Computed data for crystals of two elements: minimum direct gap, mean nearest-neighbour distance and density

For 7 crystals of two elements, the table gives the minimum direct gap, mean nearest-neighbour distance and density as calculated with HSE06+D3 in VASP. The mean atomic mass follows from the formula and is not a calculated result.

```
crystal  structure  minimum direct gap (eV)  mean atomic mass (u)  mean nearest-neighbour distance (Å)  density (g/cm³)
Sb2Te3        R-3m                    0.373                 125.3                                3.015             6.48
HgCl2     fluorite                    2.242                  90.5                                2.842             6.38
In2Se3       P-3m1                    1.227                  93.3                                2.693             5.93
Sb2Se3       P-3m1                    0.570                  96.1                                2.812             5.76
HfS3        P2_1/m                    1.984                  68.7                                2.312             5.54
ZrS3        P2_1/m                    2.038                  46.9                                2.321             3.69
GeF4          C2/c                    8.343                  29.7                                1.690             3.15
```

Where the minimum direct gap is larger, the mean atomic mass is mostly lower. Against this tendency, HgCl2 has a larger minimum direct gap than HfS3 (2.242 eV and 1.984 eV) and still a higher mean atomic mass (90.5 u and 68.7 u). Among these crystals, GeF4 has the largest minimum direct gap, at 8.343 eV, and Sb2Te3 the smallest minimum direct gap, at 0.373 eV.